## Net spin moments per atom of crystals of three elements

We calculate the net spin moments per atom of 20 crystals of three elements. We use LDA and run the calculations in VASP 6.6.1. The table below shows the results. We take the structures as relaxed with PBEsol. The formula fixes the mean atomic mass. The calculations do not produce it.

<table>
<tr><th>crystal</th><th>structure</th><th>net moment per atom (μB)</th><th>mean atomic mass (u)</th></tr>
<tr><td>CrMoBi4</td><td>P2</td><td>0.000</td><td>164.0</td></tr>
<tr><td>CoNiPt4</td><td>P4/nmm</td><td>0.601</td><td>149.7</td></tr>
<tr><td>FeNiPt2</td><td>P4/mmm</td><td>1.105</td><td>126.2</td></tr>
<tr><td>LuVIn</td><td>Fmm2</td><td>0.000</td><td>113.6</td></tr>
<tr><td>BaVSb2</td><td>I4/mmm</td><td>0.000</td><td>107.9</td></tr>
<tr><td>CsTiBr3</td><td>P6_3/mmc</td><td>0.264</td><td>84.1</td></tr>
<tr><td>LaMnGa2</td><td>P4/mmm</td><td>0.735</td><td>83.3</td></tr>
<tr><td>Co2Cu3Ag</td><td>Pm</td><td>0.474</td><td>69.4</td></tr>
<tr><td>Co3Sn2S2</td><td>R-3m</td><td>0.105</td><td>68.3</td></tr>
<tr><td>ZrMnCu2</td><td>P4mm</td><td>0.758</td><td>68.3</td></tr>
<tr><td>InFe3Cu4</td><td>Pmmm</td><td>0.856</td><td>67.1</td></tr>
<tr><td>FeCo2Ni3</td><td>C2/m</td><td>1.270</td><td>58.3</td></tr>
<tr><td>ZrFe6Si6</td><td>P6/mmm</td><td>0.471</td><td>45.8</td></tr>
<tr><td>KFeCl3</td><td>Pnma</td><td>0.800</td><td>40.3</td></tr>
<tr><td>NaMo2O4</td><td>I4_1/amd</td><td>0.000</td><td>39.8</td></tr>
<tr><td>Mg6CoNi2</td><td>P2</td><td>0.000</td><td>35.8</td></tr>
<tr><td>KCrF3</td><td>cubic perovskite</td><td>0.800</td><td>29.6</td></tr>
<tr><td>Ti5VO10</td><td>Amm2</td><td>0.108</td><td>28.1</td></tr>
<tr><td>V2MnO6</td><td>C2/m</td><td>0.555</td><td>28.1</td></tr>
<tr><td>TiVO4</td><td>Pmn2_1</td><td>0.169</td><td>27.1</td></tr>
</table>

The mean net spin moment per atom is 0.900 μB for the 5 crystals that contain iron and 0.305 μB for all others. Compare the net spin moment per atom with the mean atomic mass. No clear trend links them in this set.